This table holds densities of states near the Fermi level for 11 crystals that contain rhodium. The values come from PBE calculations in FLEUR. All calculations use structures relaxed earlier with PBEsol. No calculation enters the mean atomic mass, which follows from the formula.

| crystal | structure | DOS within 0.2 eV of the Fermi level (states/eV per atom) | mean atomic mass (u) |
|---|---|---|---|
| Li4ZnRh2Pb | R3m | 0.32 | 63 |
| Al2CuRh | P2/m | 0.34 | 55 |
| Al4CuRh | P4/mmm | 0.47 | 46 |
| CaRh2P2 | I4/mmm | 0.57 | 62 |
| RhTe | NiAs type | 0.61 | 115 |
| CdRh | NiAs type | 0.77 | 108 |
| TiRh3 | Cu3Au type | 0.87 | 89 |
| RhRu | R-3m | 1.00 | 102 |
| PtRhRu2 | P3m1 | 1.23 | 125 |
| CoPd2Rh | C2/m | 1.27 | 94 |
| RhIr3 | P-6m2 | 1.30 | 170 |

RhIr3 has the highest density of states near the Fermi level in the table (1.30 states/eV per atom), and Li4ZnRh2Pb has the lowest (0.32 states/eV per atom). Density of states near the Fermi level and mean atomic mass mostly rise together here. One exception: CoPd2Rh has a higher density of states near the Fermi level than RhTe (1.27 states/eV per atom against 0.61 states/eV per atom), while its mean atomic mass is lower (94 u against 115 u).